### Surface energy, net spin moment per atom, mean nearest-neighbour distance and band gap for a set of films that contain oxygen

This table holds the surface energy, net spin moment per atom, mean nearest-neighbour distance and band gap that I calculated for 8 films that contain oxygen. The calculations were done with PBEsol in the unnamed code.

| crystal | crystal structure | film | surface energy (J/m²) | net moment per atom (μB) | mean nearest-neighbour distance (Å) | band gap (eV) |
|---|---|---|---|---|---|---|
| Sr3Fe2O5(010) | Immm | 3.8 Å | 1.0 | 0.8 | 2.059 | 0.00 |
| GdNbO4(001) | I4_1/a | 8.3 Å | 0.9 | 1.2 | 1.932 | 3.04 |
| TiVO4(010) | Pc | 9.1 Å | 0.7 | 0.2 | 1.819 | 0.00 |
| La2CoCuO6(11-20) | R-3 | 5.5 Å | 0.9 | 0.3 | 1.935 | 0.00 |
| Fe2O3(10-11) | R-3c | 7.8 Å | 1.6 | 0.8 | 1.822 | 0.00 |
| Gd2SeO2(10-11) | P-3m1 | 9.0 Å | 1.5 | 2.8 | 2.317 | 0.00 |
| VO2(110) | rutile | 9.6 Å | 0.6 | 0.3 | 1.843 | 0.00 |
| CrIn2TeO8(010) | Cmmm | 6.9 Å | 0.5 | 0.2 | 1.957 | 0.00 |

The highest surface energy in the table belongs to Fe2O3(10-11) (1.6 J/m²), the lowest to CrIn2TeO8(010) (0.5 J/m²). The surface energy and the net spin moment per atom tend to rise together: a higher surface energy usually comes with a larger net spin moment per atom. An exception is Sr3Fe2O5(010): its surface energy (1.0 J/m²) is higher than that of GdNbO4(001) (0.9 J/m²), yet its net spin moment per atom (0.8 μB) is smaller than that of GdNbO4(001) (1.2 μB).